The density and volume per atom below are computed values. We got them with PET-OMAD-S in UPET, for 13 crystals that contain molybdenum. The mean atomic mass isn't a calculated result. It follows straight from the formula.

| crystal | structure | density (g/cm³) | volume per atom (Å³) | mean atomic mass (u) |
|---|---|---|---|---|
| W2Mo5 | C2/m | 13.015 | 15.45 | 121.06 |
| Hf2Mo | I4/mmm | 13.007 | 19.27 | 150.98 |
| ZnAlRe2Mo2 | Cm | 12.527 | 14.51 | 109.45 |
| Ru3Mo | P3m1 | 11.989 | 13.82 | 99.79 |
| Ru3MoGe4 | R3 | 9.993 | 14.33 | 86.21 |
| W2MoSi4Ge2 | C2/m | 9.610 | 13.85 | 80.14 |
| HfNb2MoAs4 | Pmm2 | 9.150 | 17.24 | 94.99 |
| Ti2TaVMo2 | Imm2 | 9.008 | 15.96 | 86.59 |
| MoB | Cmcm | 8.717 | 10.17 | 53.38 |
| NbW2Mo2Si10 | Fmmm | 7.638 | 13.53 | 62.22 |
| Ba2ZnMoO6 | Fm-3m | 6.708 | 13.17 | 53.20 |
| Sr3Mo2O7 | I4/mmm | 5.943 | 13.20 | 47.23 |
| Mo3Si5C8 | P3m1 | 4.869 | 11.18 | 32.77 |

- For the volume per atom, the two ends are Hf2Mo at 19.27 Å³ and MoB at 10.17 Å³.
- Put the mean atomic mass next to the volume per atom. Mostly, when one goes up, so does the other.
- But look at W2Mo5 and HfNb2MoAs4. W2Mo5 has the higher mean atomic mass, 121.06 u against 94.99 u. Yet its volume per atom is smaller: 15.45 Å³ against 17.24 Å³.